The table lists the effective electron mass and mean nearest-neighbour distance of 11 crystals of space group I-4, all calculated with PBEsol in GPAW 26.7.0.

\begin{tabular}{lrr}
\hline
crystal & electron mass (mₑ) & mean nearest-neighbour distance (Å) \\
\hline
Zr2SiGeO8 & 1.62 & 1.7972 \\
SrMo2PbO8 & 1.61 & 1.9033 \\
WPb2TeO8 & 1.40 & 1.9420 \\
SrCaTiSnO6 & 0.75 & 2.0733 \\
Al2AsPO8 & 0.69 & 1.6440 \\
HfSiGeSnO8 & 0.35 & 1.7986 \\
SiGe5N8 & 0.25 & 1.8147 \\
ZnAg2SiS4 & 0.19 & 2.2595 \\
AlAg2BSe4 & 0.13 & 2.2487 \\
CdCu2SiSe4 & 0.06 & 2.3792 \\
In4SeC2S & 0.05 & 2.2894 \\
\hline
\end{tabular}

As the mean nearest-neighbour distance goes up, the effective electron mass mostly goes down. Take SrMo2PbO8 and Al2AsPO8: the mean nearest-neighbour distance is larger for SrMo2PbO8 (1.9033 Å against 1.6440 Å), but the effective electron mass is larger (1.61 mₑ against 0.69 mₑ). The same thing happens with WPb2TeO8 and HfSiGeSnO8. WPb2TeO8 has the larger mean nearest-neighbour distance of the two, 1.9420 Å compared with 1.7986 Å, and still its effective electron mass of 1.40 mₑ is larger than that of HfSiGeSnO8, which is 0.35 mₑ. The largest effective electron mass belongs to Zr2SiGeO8, at 1.62 mₑ, and the smallest effective electron mass to In4SeC2S, at 0.05 mₑ. Averaged over the 6 crystals that contain oxygen, the effective electron mass is 1.07 mₑ, against 0.14 mₑ for the rest.